## Calculated effective hole mass and minimum direct gap for single layers

Listed are 7 single layers with their effective hole mass and minimum direct gap, as calculated in SIESTA with optB88-vdW. The crystal structures had been relaxed with PBE+D3(BJ) beforehand.

```json
[
  {"crystal": "Hf4Se5S3", "hole mass (mₑ)": 0.19, "minimum direct gap (eV)": 0.703},
  {"crystal": "HfS3", "hole mass (mₑ)": 0.46, "minimum direct gap (eV)": 1.153},
  {"crystal": "Bi3SbTe5Se", "hole mass (mₑ)": 0.46, "minimum direct gap (eV)": 1.180},
  {"crystal": "W3MoSe2S6", "hole mass (mₑ)": 0.51, "minimum direct gap (eV)": 1.759},
  {"crystal": "Cu2WSe2S2", "hole mass (mₑ)": 0.52, "minimum direct gap (eV)": 1.801},
  {"crystal": "MoSeS", "hole mass (mₑ)": 0.67, "minimum direct gap (eV)": 1.609},
  {"crystal": "GaInSe2", "hole mass (mₑ)": 3.04, "minimum direct gap (eV)": 1.717}
]
```

In most pairs of crystals, the one with the larger minimum direct gap also had the larger effective hole mass. Against this tendency, W3MoSe2S6 had a larger minimum direct gap than MoSeS (1.759 eV and 1.609 eV) but a smaller effective hole mass (0.51 mₑ and 0.67 mₑ). A further case was recorded for Cu2WSe2S2 and GaInSe2. Of the two, Cu2WSe2S2 had the larger minimum direct gap, at 1.801 eV against 1.717 eV. Its effective hole mass, however, was smaller: 0.52 mₑ for Cu2WSe2S2 against 3.04 mₑ for GaInSe2.